# Crystals that contain hafnium compared by mean nearest-neighbour distance and density

This table gives the mean nearest-neighbour distance and density of 8 crystals that contain hafnium. The figures were calculated, using PET-MAD-S 1.6 within UPET. The mean atomic mass in the table is not a calculated result. It follows directly from the chemical formula.

| crystal | structure | mean nearest-neighbour distance (Å) | mean atomic mass (u) | density (g/cm³) |
|---|---|---|---|---|
| Hf2Ni2Sn | P4/mbm | 2.63 | 119 | 11.84 |
| SrHfP6 | Cm | 2.35 | 56 | 4.83 |
| Hf2HC | R-3m | 2.28 | 92 | 12.54 |
| ScHf3N4 | Pm-3m | 2.26 | 80 | 11.44 |
| HfNb4N5 | Immm | 2.20 | 62 | 9.36 |
| HfZn2SnN4 | Pc | 2.05 | 60 | 7.50 |
| HfSn3O8 | I-42m | 2.02 | 55 | 8.07 |
| HfWO5 | Pmma | 1.92 | 63 | 8.36 |

The density ranges from 4.83 g/cm³ for SrHfP6 up to 12.54 g/cm³ for Hf2HC. As a general trend, a crystal with a higher density tends to have a higher mean atomic mass too. One case running against this is Hf2HC, whose density (12.54 g/cm³) exceeds that of Hf2Ni2Sn (11.84 g/cm³) while its mean atomic mass (92 u) is lower than that of Hf2Ni2Sn (119 u). Hf2Ni2Sn has heavier atoms than Hf2HC and is nonetheless the less dense of the two. This is explained fully by the volume per atom, 16.6 Å³ for Hf2Ni2Sn compared with 12.2 Å³ for Hf2HC, since density is mean atomic mass divided by that volume.